**Crystals that contain manganese: density of states near the Fermi level and maximum atomic spin moment**

Listed here are density of states near the Fermi level and maximum atomic spin moment for 7 crystals that contain manganese. They were obtained from calculations with FLEUR at the PBEsol level. Structures were taken from a prior relaxation with PBE.

```json
[
  {"crystal": "MnSi", "structure": "zinc blende", "DOS within 0.2 eV of the Fermi level (states/eV per atom)": 0.634, "max. spin moment of an atom (μB)": 2.7},
  {"crystal": "MnPt4", "structure": "I4/mmm", "DOS within 0.2 eV of the Fermi level (states/eV per atom)": 1.217, "max. spin moment of an atom (μB)": 3.5},
  {"crystal": "CsMn2P2", "structure": "I4/mmm", "DOS within 0.2 eV of the Fermi level (states/eV per atom)": 0.672, "max. spin moment of an atom (μB)": 1.8},
  {"crystal": "LaMn2Si2", "structure": "I4/mmm", "DOS within 0.2 eV of the Fermi level (states/eV per atom)": 0.621, "max. spin moment of an atom (μB)": 1.9},
  {"crystal": "MnFeNi5Pt", "structure": "Pmmm", "DOS within 0.2 eV of the Fermi level (states/eV per atom)": 0.723, "max. spin moment of an atom (μB)": 3.4},
  {"crystal": "MnO", "structure": "wurtzite", "DOS within 0.2 eV of the Fermi level (states/eV per atom)": 0.090, "max. spin moment of an atom (μB)": 4.4},
  {"crystal": "Mn4AlGaP4", "structure": "C2/m", "DOS within 0.2 eV of the Fermi level (states/eV per atom)": 0.884, "max. spin moment of an atom (μB)": 0.4}
]
```

Sorting the crystals by density of states near the Fermi level gives no systematic ordering of the maximum atomic spin moment. MnPt4 has the highest density of states near the Fermi level in this set (1.217 states/eV per atom). The lowest value is that of MnO (0.090 states/eV per atom).